The table lists the band gap, lattice parameter b and mean nearest-neighbour distance of 8 crystals of space group Ama2 that contain gallium, calculated with PBEsol in GPAW. The mean atomic mass was obtained from the formula of each crystal, not calculated.

<table>
<tr><th>crystal</th><th>mean atomic mass (u)</th><th>band gap (eV)</th><th>b (Å)</th><th>mean nearest-neighbour distance (Å)</th></tr>
<tr><td>GaInCdS4</td><td>60.7</td><td>1.2</td><td>8.046</td><td>2.34</td></tr>
<tr><td>Ga2CdS4</td><td>54.3</td><td>0.9</td><td>7.738</td><td>2.31</td></tr>
<tr><td>Ga2HgS4</td><td>66.9</td><td>0.6</td><td>7.742</td><td>2.32</td></tr>
<tr><td>NbCr2Ga</td><td>66.7</td><td>0.0</td><td>6.698</td><td>2.43</td></tr>
<tr><td>GaAgSe2</td><td>83.9</td><td>0.0</td><td>8.328</td><td>2.45</td></tr>
<tr><td>AgGaS2</td><td>60.4</td><td>0.0</td><td>7.984</td><td>2.33</td></tr>
<tr><td>GaInHgTe4</td><td>127.9</td><td>0.0</td><td>8.621</td><td>2.70</td></tr>
<tr><td>GaAgTe2</td><td>108.2</td><td>0.0</td><td>8.816</td><td>2.64</td></tr>
</table>

GaAgTe2 has the largest lattice parameter b (8.816 Å) and NbCr2Ga the smallest lattice parameter b (6.698 Å). Crystals with a larger lattice parameter b tend to have a larger mean nearest-neighbour distance as well. Exceptions exist. One is Ga2HgS4, whose lattice parameter b of 7.742 Å is larger than the 6.698 Å of NbCr2Ga, while its mean nearest-neighbour distance of 2.32 Å is smaller than the 2.43 Å of NbCr2Ga.